## Films with (11-20) faces: ionisation energy, band gap and electron affinity

The table lists the ionisation energy, band gap and electron affinity of 8 films with (11-20) faces, calculated with r2SCAN+D3(BJ) in the unnamed plane-wave code. These calculations started from structures that had already been relaxed with PBE.

```
crystal,crystal structure,film,ionisation energy (eV),band gap (eV),electron affinity (eV)
GaInAsN(11-20),R3m,5.6 Å,4.90,0.3,4.60
GdYSb2(11-20),R-3m,4.4 Å,4.51,0.7,3.77
Ga4SbAsP2(11-20),R3m,10.2 Å,5.06,0.9,4.15
AlGaIn2N4(11-20),P3m1,8.4 Å,5.50,1.1,4.41
In4CdAs4S(11-20),R3m,8.7 Å,5.29,1.2,4.12
Zn3CdO4(11-20),P3m1,8.4 Å,6.05,1.3,4.75
ZnHg4S5(11-20),R3m,4.2 Å,5.94,1.7,4.27
Zn2Cd2Te3Se(11-20),R3m,11.1 Å,5.58,1.7,3.91
```

The mean band gap was 1.6 eV for the 3 crystals that contain zinc, and 0.8 eV for the rest. A larger band gap generally went together with a higher ionisation energy. One exception was Zn2Cd2Te3Se(11-20): its band gap was larger than that of Zn3CdO4(11-20) (1.7 eV against 1.3 eV), yet its ionisation energy was lower (5.58 eV against 6.05 eV).